Arsenic-doped crystals that contain selenium: maximum gap near the Fermi level and substitution energy

This table gives 9 arsenic-doped crystals that contain selenium and their maximum gap near the Fermi level and substitution energy. All values come from r2SCAN+D3(BJ) calculations run in GPAW.

```
crystal     crystal structure                      defect  max. gap near the Fermi level (eV)  substitution energy (eV)
Se                     P3_221  As-doped, cell of 27 atoms                                0.52                     0.321
Sb2TeSe2                  R3m  As-doped, cell of 35 atoms                                0.37                     0.681
InSbTe2Se                 R3m  As-doped, cell of 35 atoms                                0.46                     0.928
MoSe2                     R3m  As-doped, cell of 36 atoms                                0.82                     1.475
WSeS                    P-3m1  As-doped, cell of 24 atoms                                0.76                     1.539
GaSe                      R3m  As-doped, cell of 28 atoms                                1.05                     1.562
W2Te2SeS                 P3m1  As-doped, cell of 24 atoms                                0.32                     1.607
ZrHf2Se4S2                 Cm  As-doped, cell of 27 atoms                                0.71                     2.412
Hf2Se3S                 P-3m1  As-doped, cell of 36 atoms                                0.64                     2.915
```

Among these crystals, the substitution energy is highest for As-doped Hf2Se3S and lowest for As-doped Se. The values are 2.915 eV and 0.321 eV. No clear link between the maximum gap near the Fermi level and the substitution energy appears in these data. The mean substitution energy is 2.118 eV for the 4 crystals that contain sulfur. It is 0.993 eV for the rest.

All defects here are neutral, and their energies refer to atoms exchanged with the pure elements.